The table covers 8 sheets that contain indium. Its columns give the effective electron mass, mean nearest-neighbour distance, minimum direct gap and effective hole mass, as calculated with rVV10 in the unnamed code.

| crystal | form | electron mass (mₑ) | mean nearest-neighbour distance (Å) | minimum direct gap (eV) | hole mass (mₑ) |
|---|---|---|---|---|---|
| InSbS | 2 layers | 0.20 | 2.6715 | 1.32 | 0.6 |
| ScInTe3 | single layer | 0.28 | 2.8568 | 0.62 | 0.2 |
| In2SiS3 | 2 layers | 0.88 | 2.4000 | 1.95 | 1.2 |
| GaInS2 | single layer | 0.21 | 2.4729 | 1.75 | 3.3 |
| InS | 2 layers | 0.20 | 2.5669 | 1.05 | 2.7 |
| HfIn2Se3 | 2 layers | 0.47 | 2.8009 | 0.40 | 0.5 |
| InGeTe3 | single layer | 0.10 | 2.6868 | 0.71 | 0.2 |
| In2SeS | 4 layers | 0.15 | 2.6337 | 0.53 | 2.0 |

The mean nearest-neighbour distance of ScInTe3 is 2.8568 Å. This is the largest value in the table. The mean nearest-neighbour distance of In2SiS3 is the smallest, at 2.4000 Å. Crystals with a larger effective hole mass mostly have a smaller mean nearest-neighbour distance. The tendency does not hold for InS and In2SiS3. The effective hole mass of InS is larger: 2.7 mₑ against 1.2 mₑ. But its mean nearest-neighbour distance is larger: 2.5669 Å against 2.4000 Å.